## Poisson's ratio and minimum optical phonon frequency of crystals that contain lithium

The table below gives Poisson's ratio and minimum optical phonon frequency for 17 crystals that contain lithium, calculated with PET-OMat-S using UPET.

```
crystal             Poisson's ratio  min. optical phonon at Γ (cm⁻¹)
Li4NiRu3O8 (R-3m)              0.32                          −130.03
LiAsSe2 (R-3m)                 0.24                           −41.19
LiBeBi (P4/nmm)                0.31                            22.61
LiGaTe2 (R3m)                  0.31                            32.83
Li18Ga5Si3 (P3m1)              0.24                            34.09
Li3TaTe2Se2 (Cmm2)             0.28                            37.55
Li4NiHg2Sn (R3m)               0.32                            44.96
LiInCo4Se8 (F-43m)             0.39                            80.39
Li2Zn2AsP (R3m)                0.17                            83.92
Li2NdSm (Heusler)              0.34                            90.56
LiAlCo4Se8 (F-43m)             0.34                            98.03
Li2AgN (P4/mmm)                0.30                           109.46
Li4VInO6 (Cm)                  0.30                           113.18
Li2NbBiO6 (R-3)                0.26                           118.29
LiCd2Ru (Heusler)              0.34                           128.23
Li3Bi (Fm-3m)                  0.21                           151.01
LiCrSeS (R3m)                  0.26                           160.01
```

Sorting by Poisson's ratio does not put the crystals in any recognisable order of minimum optical phonon frequency. Of the crystals listed, LiCrSeS has the highest minimum optical phonon frequency (160.01 cm⁻¹) and Li4NiRu3O8 the lowest (−130.03 cm⁻¹). When a frequency in the phonon table is negative, read it as imaginary. This indicates that the crystal is not stable in the structure we computed. Calculations of this kind do not tell us whether all of these crystals can actually be made. Some of them exist only on paper.